Here you find 18 films with (101) faces that contain oxygen. For each of them, the mean nearest-neighbour distance, surface energy, band gap and ionisation energy were calculated with PBEsol in the unnamed code, and the table shows the results.

\begin{tabular}{lrrrrrr}
\hline
crystal & crystal structure & film & mean nearest-neighbour distance (Å) & surface energy (J/m²) & band gap (eV) & ionisation energy (eV) \\
\hline
LaZnPO(101) & P4/nmm & 10.9 Å & 2.3361 & 0.89 & 0.958 & 2.865 \\
Ba3Lu2O6(101) & I4/mmm & 4.2 Å & 2.2178 & 0.68 & 2.595 & 4.102 \\
Bi2TeO2(101) & I4/mmm & 7.6 Å & 2.3520 & 0.50 & 0.947 & 4.139 \\
Sr3Al2O6(101) & I4/mmm & 11.0 Å & 2.0169 & 0.98 & 2.315 & 4.497 \\
ZrSO(101) & P4/nmm & 9.3 Å & 2.2616 & 1.50 & 1.257 & 5.301 \\
LaNbO4(101) & I4\_1/a & 9.7 Å & 1.9447 & 0.95 & 3.998 & 5.346 \\
BiVO4(101) & I4\_1/a & 9.3 Å & 1.7952 & 0.43 & 2.478 & 6.075 \\
TeO2(101) & P4\_12\_12 & 12.2 Å & 1.9081 & 0.35 & 2.576 & 6.126 \\
CaWO4(101) & I4\_1/a & 14.2 Å & 1.8818 & 0.62 & 4.175 & 6.171 \\
CaMoO4(101) & I4\_1/a & 9.5 Å & 1.8622 & 0.59 & 3.674 & 6.172 \\
HfGeO4(101) & I4\_1/a & 8.8 Å & 1.8217 & 1.70 & 3.319 & 6.249 \\
ZrO2(101) & P4\_2/nmc & 14.7 Å & 2.0699 & 1.17 & 3.608 & 6.818 \\
YVO4(101) & I4\_1/a & 4.6 Å & 1.7858 & 0.72 & 3.428 & 6.977 \\
BeO(101) & P4\_2/mnm & 9.3 Å & 1.5644 & 1.78 & 5.571 & 7.245 \\
ScVO4(101) & I4\_1/a & 4.4 Å & 1.7531 & 0.51 & 3.228 & 7.382 \\
MgTaNbO6(101) & P-42\_1m & 8.4 Å & 1.8981 & 1.22 & 2.859 & 7.728 \\
SiO2(101) & P4\_12\_12 & 12.3 Å & 1.6224 & 0.56 & 5.571 & 8.314 \\
GeO2(101) & P4\_12\_12 & 12.3 Å & 1.7699 & 0.60 & 3.099 & 8.422 \\
\hline
\end{tabular}

On the whole, the mean nearest-neighbour distance falls as the band gap rises: where the band gap is larger, the mean nearest-neighbour distance is mostly smaller. ZrO2(101) and BiVO4(101) go against this tendency. The band gap is 3.608 eV for ZrO2(101) and 2.478 eV for BiVO4(101), so it is larger for ZrO2(101), but the mean nearest-neighbour distance of ZrO2(101) is larger: 2.0699 Å compared with 1.7952 Å.